### Fermi velocity and density of states near the Fermi level across crystals that contain aluminium

This screening covered 7 crystals that contain aluminium. Their Fermi velocity and density of states near the Fermi level were computed with r2SCAN in VASP and are collected in the table. The structures were not relaxed with the method used for these calculations. They come from an earlier relaxation with PBE. The mean atomic mass is not a calculated result. It follows directly from the chemical formula.

| crystal | mean Fermi velocity (×10⁵ m/s) | mean atomic mass (u) | DOS within 0.2 eV of the Fermi level (states/eV per atom) |
|---|---|---|---|
| Al2CoPt (P4/mmm) | 7.9 | 76.99 | 0.281 |
| Al2CoNi (P4/mmm) | 6.5 | 42.90 | 0.346 |
| AlGaNi2 (P4/mmm) | 7.1 | 53.52 | 0.413 |
| AlInNi2 (P4/mmm) | 7.2 | 64.80 | 0.429 |
| AlTlNi2 (P4/mmm) | 6.8 | 87.19 | 0.457 |
| Al2Co (I4/mmm) | 3.2 | 37.63 | 0.493 |
| La2AlCu (P4/mmm) | 3.5 | 92.09 | 0.785 |

There is a general trend for the Fermi velocity to fall as the density of states near the Fermi level rises, although it does not hold for every crystal. The trend has exceptions. AlInNi2 has a higher density of states near the Fermi level than Al2CoNi (0.429 states/eV per atom against 0.346 states/eV per atom), yet its Fermi velocity, 7.2 ×10⁵ m/s, is higher than that of Al2CoNi, 6.5 ×10⁵ m/s.